Crystals of space group P3m1: density and volume per atom

Below are density and volume per atom of 9 crystals of space group P3m1, calculated with SevenNet-l3i5 using SevenNet. The mean atomic mass needs no calculation, just the formula.

```
crystal,density (g/cm³),mean atomic mass (u),volume per atom (Å³)
TaSnPbC,10.162,129.7,21.197
TaVMoC3,9.790,60.6,10.286
Mg2TlHgPt2Si2,9.164,112.5,20.383
In2SbN,6.444,91.4,23.541
ZnHgAsBr,6.045,105.2,28.898
HfSi3C4,5.433,38.8,11.874
Si3GeSnC3,4.532,39.0,14.274
LiGaO2,4.049,27.2,11.142
Hf3SnO8,3.572,65.2,30.302
```

At 10.162 g/cm³, the density of TaSnPbC is the highest here. The density of Hf3SnO8, 3.572 g/cm³, is the lowest. The mean atomic mass and the density tend to move together: higher mean atomic mass, higher density.

One exception is ZnHgAsBr. Its mean atomic mass is higher than that of TaVMoC3 (105.2 u vs 60.6 u), but its density is lower (6.045 g/cm³ vs 9.790 g/cm³). ZnHgAsBr is less dense than TaVMoC3 even though its atoms are heavier, because they take up more room: 28.898 Å³ per atom against 10.286 Å³. Density is mean atomic mass over volume per atom, so the larger volume outweighs the extra mass. Some of these crystals exist only on paper, and calculations of this kind can't show which of them can be made.